We calculate density and mean nearest-neighbour distance for 17 crystals that contain silicon with MACE-MPA-0+D3(BJ), running MACE, and list the results below.

| crystal | structure | density (g/cm³) | mean nearest-neighbour distance (Å) |
|---|---|---|---|
| Si2GeO6 | C222 | 2.8 | 1.63 |
| Co4Si3Ge | R3 | 7.5 | 2.31 |
| YScSiGeO7 | P1 | 4.1 | 1.77 |
| SiCO4 | F-43m | 2.2 | 1.41 |
| ZrHfTiSiO8 | P2 | 5.4 | 1.89 |
| Si5GeN8 | R-3m | 4.5 | 1.82 |
| Hf2SiGeO8 | I-4 | 8.0 | 1.79 |
| ZnCdSi2O6 | R3 | 5.5 | 1.85 |
| TiSi3O8 | R3m | 1.9 | 1.63 |
| Y6ZnSiN8 | Pm | 4.9 | 2.12 |
| Si3GeC4 | P-43m | 4.0 | 1.90 |
| SiPbO4 | Pmn2_1 | 7.6 | 1.90 |
| Si5GeN8 | Pm | 3.6 | 1.74 |
| Si2GePbO8 | C2 | 4.3 | 1.68 |
| HfSiGe2O8 | Cmmm | 6.8 | 1.87 |
| Zr2Si2GeSnN8 | Pm | 4.7 | 1.84 |
| Zr2SiPbO8 | I-4 | 6.7 | 1.92 |

We see a general tendency for a larger mean nearest-neighbour distance to go with a higher density. Compare Y6ZnSiN8 with Hf2SiGeO8: the mean nearest-neighbour distance of Y6ZnSiN8 is larger (2.12 Å against 1.79 Å), and still its density is lower, at 4.9 g/cm³ against 8.0 g/cm³. The comparison of Si3GeC4 with Zr2Si2GeSnN8 yields a further exception. Here Si3GeC4 shows the larger mean nearest-neighbour distance, 1.90 Å against 1.84 Å for Zr2Si2GeSnN8, and still its density is lower, namely 4.0 g/cm³ rather than 4.7 g/cm³. Si3GeC4 matches HfSiGe2O8 closely in mean nearest-neighbour distance (1.90 Å against 1.87 Å) but not in density, where it has 4.0 g/cm³ against 6.8 g/cm³.